Minimum direct gaps for a set of crystals that contain hydrogen

For 6 crystals that contain hydrogen, the minimum direct gaps were calculated with HSE12s. The calculations were run in VASP 6.6.1, and the results are collected in the table below. Each crystal structure had first been relaxed using HSE06+D3. Mean atomic masses are taken from the formula of each crystal.

\begin{tabular}{lrrr}
\hline
crystal & structure & mean atomic mass (u) & minimum direct gap (eV) \\
\hline
H3CF & P2\_1/c & 6.81 & 9.4 \\
SiH9C3Cl & P2\_1/m & 7.76 & 7.3 \\
SiH3F & P2\_1/c & 10.02 & 7.8 \\
H3C4S3N & P2\_1/c & 14.66 & 1.4 \\
GeH3F & P2\_1/c & 18.93 & 7.3 \\
PbH3F & Pnma & 45.84 & 5.8 \\
\hline
\end{tabular}

- The minimum direct gap ranges from 1.4 eV for H3C4S3N to 9.4 eV for H3CF.
- The minimum direct gap and the mean atomic mass tend to move in opposite directions.
- The tendency does not hold for SiH3F and SiH9C3Cl: SiH3F has the larger minimum direct gap, 7.8 eV against 7.3 eV, but a higher mean atomic mass, 10.02 u against 7.76 u.